**Results for crystals of space group I4/mmm, Debye temperature, c-axis product of resistivity and mean free path and longitudinal speed of sound**

The table lists 13 crystals of space group I4/mmm. For each, the Debye temperature, c-axis product of resistivity and mean free path and longitudinal speed of sound come from PBEsol calculations run in VASP.

| crystal | elastic Debye temperature (K) | c-axis product of resistivity and mean free path (×10⁻¹⁶ Ω m²) | longitudinal speed of sound (km/s) |
|---|---|---|---|
| TaNb2 | 264.3 | 5.19 | 4.7 |
| HfNi2Si2 | 439.3 | 7.11 | 5.9 |
| YNi2Si2 | 480.0 | 7.55 | 6.4 |
| HfTi2CN2 | 730.3 | 7.99 | 8.0 |
| CoNiPt2 | 379.6 | 8.34 | 5.0 |
| TiIr3 | 437.8 | 8.52 | 5.6 |
| YOs2Si2 | 379.1 | 8.77 | 5.3 |
| CaPd2P2 | 376.4 | 9.40 | 5.6 |
| ZrRu2Si2 | 446.8 | 9.99 | 6.5 |
| Zr2HfN3 | 604.9 | 10.26 | 7.2 |
| TiW2 | 282.4 | 11.85 | 4.6 |
| Hf2TiN3 | 581.2 | 17.48 | 6.7 |
| NbGa3 | 458.0 | 35.49 | 5.7 |

In this table the Debye temperature and the c-axis product of resistivity and mean free path show no clear relation.